# Table of density and volume per atom for crystals that contain arsenic

The density and volume per atom in the following table are calculated values. They were obtained with PBE+D4 in CP2K for 11 crystals that contain arsenic. The mean atomic mass follows from the formula of each crystal, so it is not a calculated result.

| crystal | structure | mean atomic mass (u) | density (g/cm³) | volume per atom (Å³) |
|---|---|---|---|---|
| In5SbAs4 | I-4m2 | 100 | 5.51 | 30.027 |
| GaIn2As3 | I-4m2 | 87 | 5.42 | 26.759 |
| In2AsP | R3m | 84 | 5.11 | 27.258 |
| Ga4SbAs3 | P3m1 | 78 | 5.31 | 24.430 |
| Al2SbAs | Pmn2_1 | 63 | 4.02 | 25.875 |
| Al3SbAs2 | Cm | 59 | 3.93 | 24.844 |
| Ca4Cd4AsP3Cl4 | P-6m2 | 57 | 3.48 | 27.434 |
| Al7GaAs8 | Pm | 54 | 3.89 | 22.916 |
| HgAs2O6 | P-31m | 50 | 6.94 | 11.873 |
| CaLiAlAs2 | Pmmm | 45 | 2.87 | 25.887 |
| NaLi2As | Heusler | 28 | 2.85 | 16.302 |

Crystals with a higher mean atomic mass tend to have a higher density as well. In2AsP and HgAs2O6 go against this tendency. The mean atomic mass is 84 u for In2AsP and 50 u for HgAs2O6, so it is higher for In2AsP, but the density of In2AsP is lower: 5.11 g/cm³ compared with 6.94 g/cm³. Although the atoms of In2AsP are heavier than those of HgAs2O6, they occupy more space (27.258 Å³ per atom against 11.873 Å³). Since density is mean atomic mass over volume per atom, this explains why In2AsP has the lower density. On average, the density is 3.68 g/cm³ for the 4 crystals that contain aluminium. For the remaining crystals it is 4.95 g/cm³.